Point defects in crystals that contain silicon: calculated change in volume per atom and distance to the site's neighbours

For 9 point defects in crystals that contain silicon, the change in volume per atom and distance to the site's neighbours were calculated with MACE-MPA-0+D3(BJ) using MACE, and the results are collected in the table.

```json
[
  {"crystal": "CdCuAgSiTe4", "crystal structure": "I-4", "defect": "Ga-doped, cell of 40 atoms", "change in volume (%)": -0.952, "mean distance to neighbours (Å)": 2.7291},
  {"crystal": "IrSi", "crystal structure": "P2_13", "defect": "Fe-doped, cell of 32 atoms", "change in volume (%)": -0.880, "mean distance to neighbours (Å)": 2.6312},
  {"crystal": "Bi2SiO5", "crystal structure": "Cmc2_1", "defect": "Sb-doped, cell of 32 atoms", "change in volume (%)": -0.515, "mean distance to neighbours (Å)": 2.3520},
  {"crystal": "Si2GeC", "crystal structure": "I-42d", "defect": "P-doped, cell of 32 atoms", "change in volume (%)": -0.655, "mean distance to neighbours (Å)": 2.3172},
  {"crystal": "ZnAl2SiO6", "crystal structure": "P-3m1", "defect": "Ga-doped, cell of 40 atoms", "change in volume (%)": 0.149, "mean distance to neighbours (Å)": 2.0291},
  {"crystal": "SiC", "crystal structure": "P6_3mc", "defect": "4.17% Ga", "change in volume (%)": 0.796, "mean distance to neighbours (Å)": 1.9892},
  {"crystal": "TiSi5N8", "crystal structure": "Pm", "defect": "C-doped, cell of 28 atoms", "change in volume (%)": 0.808, "mean distance to neighbours (Å)": 1.8049},
  {"crystal": "Y2Si2O7", "crystal structure": "C2/m", "defect": "16.7% Al", "change in volume (%)": 1.868, "mean distance to neighbours (Å)": 1.7565},
  {"crystal": "SiGeO4", "crystal structure": "C2", "defect": "N-doped, cell of 36 atoms", "change in volume (%)": 0.618, "mean distance to neighbours (Å)": 1.6336}
]
```

The distance to the site's neighbours ranged from 1.6336 Å for N-doped SiGeO4 to 2.7291 Å for Ga-doped CdCuAgSiTe4, so these two crystals had the smallest and the largest distance to the site's neighbours in the set. Crystals with a larger change in volume per atom mostly had a smaller distance to the site's neighbours. The tendency did not hold for C-doped TiSi5N8 and N-doped SiGeO4. Although the change in volume per atom of C-doped TiSi5N8 was larger (0.808 %, compared with 0.618 %), its distance to the site's neighbours came out larger (1.8049 Å, compared with 1.6336 Å). The 4 crystals that contain oxygen had a mean distance to the site's neighbours of 1.9428 Å, against 2.2943 Å for the remaining crystals.